Calculations with PET-OMat-S in UPET 0.3.1 supplied the density, formation energy and mean nearest-neighbour distance shown here for 12 crystals of space group I4/mmm. Unlike the other columns, the mean atomic mass comes directly from the formula, not from calculation.

```
crystal,density (g/cm³),formation energy (eV/atom),mean atomic mass (u),mean nearest-neighbour distance (Å)
TaNb2W5,15.84,-0.050,160.75,2.80
Mn2Fe2Ni3Pt9,15.80,-0.278,134.59,2.67
TiTa2C3,11.29,-0.773,74.30,2.18
TiPd3,10.04,-0.614,91.78,2.78
InAg3,9.56,-0.057,109.61,2.96
CeRu2Si2,7.72,-0.863,79.69,2.55
BaMnBiSb,6.79,-0.428,130.75,3.09
FeCo8Se6S2,6.67,-0.267,62.66,2.24
LaCo2Si2,6.44,-0.729,62.59,2.46
TiAl2Mo,5.27,-0.312,49.45,2.75
Al2GaN3,5.18,-0.843,27.62,2.04
Li2CN2,1.50,-0.769,10.78,1.57
```

At 3.09 Å, the mean nearest-neighbour distance of BaMnBiSb is the largest listed. Li2CN2 sits at the other end with 1.57 Å. Sorting by mean atomic mass shows a tendency: the higher the mean atomic mass, the larger the mean nearest-neighbour distance, with some departures. TiTa2C3 and TiAl2Mo run against this tendency: TiTa2C3 has the higher mean atomic mass of the two (74.30 u against 49.45 u), yet its mean nearest-neighbour distance is smaller (2.18 Å against 2.75 Å).